Minimum optical phonon frequency and effective hole mass of crystals of space group Pbcn

Calculated values of the minimum optical phonon frequency and effective hole mass for 6 crystals of space group Pbcn are summarized below. The calculations used PBEsol as implemented in VASP. Unlike the other columns, the mean atomic mass is fixed by the formula and was not calculated.

```
crystal,min. optical phonon at Γ (cm⁻¹),hole mass (mₑ),mean atomic mass (u)
GeO2,188.3,0.821,34.88
Al2O3,204.5,1.074,20.39
ZrO2,89.8,2.748,41.07
TiO2,147.1,1.463,26.62
NbAlO4,96.0,1.436,30.65
SiO2,344.2,1.005,20.03
```

In general, the minimum optical phonon frequency is lower where the mean atomic mass is higher, with some exceptions. An example that departs from the trend is GeO2. Its mean atomic mass of 34.88 u lies above the 26.62 u of TiO2, yet its minimum optical phonon frequency is higher: 188.3 cm⁻¹ against 147.1 cm⁻¹.

Al2O3 and SiO2 have nearly the same mean atomic mass, 20.39 u and 20.03 u, but clearly different minimum optical phonon frequencies, 204.5 cm⁻¹ and 344.2 cm⁻¹. Among these crystals, SiO2 has the highest minimum optical phonon frequency, 344.2 cm⁻¹, and ZrO2 the lowest, 89.8 cm⁻¹.